This section records the density of states near the Fermi level and maximum shift of a host atom calculated for 14 point defects in crystals that contain gallium. All values came from PBEsol calculations carried out in VASP.

| crystal | crystal structure | defect | DOS within 0.4 eV of the Fermi level (states/eV per atom) | max. shift of a host atom (Å) |
|---|---|---|---|---|
| Ga2InSb2As | P3m1 | Sb-on-As antisite, cell of 24 atoms | 0.09 | 0.2 |
| AlGa3As2N2 | Cmm2 | As-on-Ga antisite (site 1 of 2), cell of 32 atoms | 0.10 | 0.3 |
| GaBAsP | P3m1 | Ga interstitial, cell of 37 atoms | 0.13 | 1.4 |
| GaBi | zinc blende | Bi interstitial, cell of 33 atoms | 0.17 | 2.4 |
| Ga2InSbAs2 | P3m1 | Sb-on-In antisite, cell of 24 atoms | 0.17 | 0.2 |
| Ga2SbP | P3m1 | Ga vacancy (next to 3 P and 1 Sb), cell of 35 atoms | 0.19 | 0.5 |
| AlGa2BSb4 | R3m | Ga vacancy (site 2 of 2), cell of 31 atoms | 0.22 | 0.4 |
| Ga4Sb3As | R3m | Ga vacancy (site 3 of 4), cell of 31 atoms | 0.24 | 0.4 |
| LiGa2Pd | Heusler | Pd vacancy, cell of 31 atoms | 0.26 | 0.1 |
| Hf4AlGaN2 | P-6m2 | Ga-on-Al antisite, cell of 32 atoms | 0.32 | 0.0 |
| Ga2RhRu | Heusler | Rh vacancy, cell of 31 atoms | 0.37 | 0.1 |
| ZrZn2Ga | P4/mmm | Ga vacancy, cell of 31 atoms | 0.43 | 0.0 |
| TiAlGa | I4_1md | Ti-on-Al antisite (next to 2 Al, 6 Ga and 4 Ti), cell of 24 atoms | 0.52 | 0.1 |
| GaRu3 | P6_3/mmc | Ga-on-Ru antisite, cell of 24 atoms | 1.26 | 0.1 |

Of the crystals in the table, the Ga-on-Ru antisite in GaRu3 had the highest density of states near the Fermi level, at 1.26 states/eV per atom, and the Sb-on-As antisite in Ga2InSb2As the lowest, at 0.09 states/eV per atom. On the whole, where the maximum shift of a host atom was larger, the density of states near the Fermi level was lower. Compared with the Sb-on-As antisite in Ga2InSb2As, the Ga vacancy in Ga2SbP had a larger maximum shift of a host atom, 0.5 Å against 0.2 Å, and yet a higher density of states near the Fermi level, 0.19 states/eV per atom against 0.09 states/eV per atom, contrary to the tendency. For the 5 crystals in the table that contain arsenic, the density of states near the Fermi level averaged 0.15 states/eV per atom. The remaining crystals averaged 0.42 states/eV per atom.